The table lists density and mean nearest-neighbour distance for 14 crystals of space group Cmcm that contain oxygen. All values were calculated with PET-OMat-S+D3(BJ) in UPET.

```
crystal   density (g/cm³)  mean nearest-neighbour distance (Å)
MgVO3                2.87                               1.8488
MnSO4                3.43                               1.5932
Al2SiO5              3.60                               1.7819
MgTi2O5              3.62                               1.8923
CrPO4                3.85                               1.6142
NbCrO4               4.49                               1.8879
CrAsO4               4.61                               1.7599
SrZrO3               5.41                               2.1954
La3NbO7              6.29                               2.1691
Y3TaO7               6.41                               2.0953
SrBiBrO2             6.46                               2.5025
SrBiIO2              6.65                               2.5450
La3ReO8              7.21                               2.0856
PbBiClO2             8.19                               2.4915
```

The mean nearest-neighbour distance ranges from 1.5932 Å for MnSO4 to 2.5450 Å for SrBiIO2. As a rule, where the mean nearest-neighbour distance is larger, the density is higher too. Against the trend, MgVO3 has a larger mean nearest-neighbour distance than CrPO4, 1.8488 Å against 1.6142 Å, and a density that is lower, 2.87 g/cm³ against 3.85 g/cm³. Likewise, MgTi2O5 does not follow the rule when set against CrAsO4. Its mean nearest-neighbour distance is larger (1.8923 Å against 1.7599 Å), but its density is lower (3.62 g/cm³ against 4.61 g/cm³).